This table covers 12 crystals of space group Cmmm. The columns give maximum atomic spin moments, calculated with AM05 in VASP. These calculations start from structures relaxed with another method, PBEsol. The column for mean atomic mass is not a result of the calculations. It is taken from the formula. The calculations say nothing about whether each crystal can be made. Some of them exist only on paper.

```
crystal	max. spin moment of an atom (μB)	mean atomic mass (u)
MnFe3	2.209	56
FeCo	2.554	57
MnZn6	2.762	64
Fe3Co4Pt	2.738	75
MnFeNiPt	2.999	91
TaMn3Zn4	2.963	76
NbVO4	1.523	35
Mn3Co2PtGe6	2.076	76
Mn2AlB2	0.362	32
SrYCoO4	0.332	43
Mn3Co2IrGe6	1.939	76
MnFePdPt	3.494	103
```

The maximum atomic spin moment is largest for MnFePdPt (3.494 μB) and smallest for SrYCoO4 (0.332 μB). Crystals with a higher mean atomic mass mostly have a larger maximum atomic spin moment as well. Compare Mn3Co2PtGe6 and MnZn6. For Mn3Co2PtGe6, the mean atomic mass is 76 u, for MnZn6 it is 64 u. So the mean atomic mass of Mn3Co2PtGe6 is higher. But the maximum atomic spin moment of Mn3Co2PtGe6, 2.076 μB, is smaller than that of MnZn6, 2.762 μB. The mean maximum atomic spin moment is 2.799 μB for the 5 crystals that contain iron. It is 1.708 μB for the rest.